Crystals that contain phosphorus and their minimum direct gap and effective electron mass

For 9 crystals that contain phosphorus we compute the minimum direct gap and effective electron mass with vdW-DF-cx, using SIESTA 5.4.2, and collect the results in the table below. Before these calculations, we relax the crystal structures with PBEsol. The column of mean atomic masses follows from the formulas and owes nothing to the calculations.

```
crystal     structure  minimum direct gap (eV)  mean atomic mass (u)  electron mass (mₑ)
AlGa2In3P6       P31m                     1.08                  58.1               0.144
InPO4          P3_121                     3.24                  35.0               0.505
AlIn4P5           R3m                     1.07                  64.1               0.087
BaLi4P2      I4_1/amd                     1.30                  32.4               0.615
CaPCN             R3m                     1.74                  24.3               1.091
BPC2           P222_1                     0.73                  16.5               0.388
Al2AsP         Pmn2_1                     1.63                  40.0               0.323
Al2AsP            R3m                     2.23                  40.0               0.316
AlIn4As3P2      I-4m2                     0.50                  77.3               0.040
```

Crystals with a higher mean atomic mass mostly have a smaller effective electron mass. One exception concerns BaLi4P2 and BPC2: BaLi4P2 has the higher mean atomic mass, 32.4 u compared with 16.5 u, but its effective electron mass, 0.615 mₑ, is larger than the 0.388 mₑ of BPC2. For the effective electron mass, CaPCN marks the upper end of the table at 1.091 mₑ, and AlIn4As3P2 marks the lower end at 0.040 mₑ. If we separate the 5 crystals that contain aluminium from the rest, their mean effective electron mass is 0.182 mₑ, against 0.650 mₑ for the remainder.